### Calculated longitudinal speed of sound, shear modulus and Debye temperature of crystals of space group C2/m

Using the unnamed code, we computed the longitudinal speed of sound, shear modulus and Debye temperature of 19 crystals of space group C2/m at the PBEsol level. The results are listed in the table.

```
crystal,longitudinal speed of sound (km/s),shear modulus (GPa),elastic Debye temperature (K)
Sc2AlIn2N5,7.72,125.42,665
Sc2GaIn2N5,7.27,117.18,615
Al2Ga2SiO8,8.33,90.68,696
La2AlGaO6,6.57,84.69,518
Co3Ni2Si10,7.67,82.61,578
TaAlO4,6.88,82.11,525
AlGa2Ag3O6,5.77,54.14,411
Y2Ge2O7,6.38,47.03,439
TaAg5,4.11,46.00,257
GaIn2Cu3O6,5.65,44.69,380
YIn2Cu3O6,5.43,33.69,332
Y2InCu3O6,5.61,33.05,338
LaY2Cu3O6,5.59,32.19,331
Mg2ZnC3N6,6.93,27.54,460
HfCu2Se3,3.49,26.28,229
Al2GaCu3S6,5.43,23.41,315
Na2Nb4O11,4.69,23.18,329
Y2Si2Se7,3.80,16.98,219
Cs2InCuO2,2.16,5.06,116
```

The shear modulus ranges from 5.06 GPa for Cs2InCuO2 to 125.42 GPa for Sc2AlIn2N5. The Debye temperature and the shear modulus are positively correlated: where the Debye temperature is higher, the shear modulus is usually higher too. Comparing Mg2ZnC3N6 and TaAg5 shows a deviation from this behaviour, since Mg2ZnC3N6 combines a higher Debye temperature (460 K against 257 K) with a shear modulus that is lower (27.54 GPa against 46.00 GPa).